The table lists density and mean nearest-neighbour distance for 7 crystals with the bcc structure. I calculated every value with PET-OMAD-S, running UPET 0.3.1.

| crystal | density (g/cm³) | mean nearest-neighbour distance (Å) |
|---|---|---|
| Be | 1.9 | 2.16 |
| Ti | 4.8 | 2.78 |
| La | 6.9 | 3.52 |
| Lu | 10.6 | 3.29 |
| Pb | 11.5 | 3.39 |
| Pd | 12.1 | 2.67 |
| Pt | 21.3 | 2.70 |

Between the mean nearest-neighbour distance and the density there is no clear connection in these results. For Pd and Pt, a similar mean nearest-neighbour distance (2.67 Å, 2.70 Å) goes with a clearly different density (12.1 g/cm³, 21.3 g/cm³). Looking at mean nearest-neighbour distance, La comes out highest at 3.52 Å and Be lowest at 2.16 Å.